### Calculated maximum atomic spin moment and maximum gap near the Fermi level for point defects in crystals that contain lead

The maximum atomic spin moment and maximum gap near the Fermi level given here for 7 point defects in crystals that contain lead are results of r2SCAN calculations carried out with GPAW.

| crystal | crystal structure | defect | max. spin moment of an atom (μB) | max. gap near the Fermi level (eV) |
|---|---|---|---|---|
| ZrTiPb2O6 | I4mm | 16.7% F | 0.70 | 2.874 |
| PbF2 | fluorite | Sb-doped, cell of 24 atoms | 0.32 | 2.324 |
| ScTaPb2O6 | Pmm2 | 16.7% Cl | 0.11 | 1.999 |
| PbCl2 | Pnma | Ga-doped, cell of 24 atoms | 0.35 | 1.606 |
| Ca2PbO4 | Pbam | Pb vacancy, cell of 27 atoms | 0.50 | 1.059 |
| PbTiO3 | P4mm | 25% In | 0.29 | 0.746 |
| PbS | rock salt | S-on-Pb antisite, cell of 32 atoms | 0.53 | 0.297 |

No clear relation between the maximum gap near the Fermi level and the maximum atomic spin moment is seen in this table. The maximum gap near the Fermi level ranges from 0.297 eV for the S-on-Pb antisite in PbS to 2.874 eV for ZrTiPb2O6 with 16.7% F.